**Exercise: density of states near the Fermi level and density for a set of crystals of three elements**

The table below lists the density of states near the Fermi level and density of 19 crystals of three elements, all calculated with PBE in CP2K.

```
crystal	DOS within 0.2 eV of the Fermi level (states/eV per atom)	density (g/cm³)
InNi2Sn (Heusler)	0.36	9.0
TiAl2Pt3 (P-3m1)	0.55	12.4
CaAl2Ge2 (P-3m1)	0.11	3.6
Zr4Nb2N3 (C2/m)	0.70	7.2
Ti5CN4 (I4/m)	0.40	5.3
KTaSe3 (cubic perovskite)	0.44	5.7
NiSiGe (half-Heusler)	0.35	6.0
Ta5NbN3 (Cm)	0.37	14.4
Al2CuRh2 (P3m1)	0.39	7.0
TiSnN2 (R-3m)	0.18	6.3
Zr3NbN4 (Cmmm)	0.39	7.4
TiSiGe (F222)	0.37	5.4
CdNi3C (Pm-3m)	0.85	8.6
Zr3PtSi4 (Pm)	0.52	6.9
NaNiO2 (R-3m)	0.54	4.6
TiBiO3 (R-3c)	0.53	8.1
Al4CoRu (R-3m)	0.52	4.6
Zr6ZnNi (Pm-3)	1.32	6.9
NiIr2Si6 (P-3m1)	0.25	7.6
```

The highest density in the table belongs to Ta5NbN3, at 14.4 g/cm³, and the lowest to CaAl2Ge2, at 3.6 g/cm³. In this table there is no clear relation between the density of states near the Fermi level and the density. Taking the 3 crystals that contain niobium on their own, we find a mean density of 9.7 g/cm³. For the remainder the mean is 6.8 g/cm³.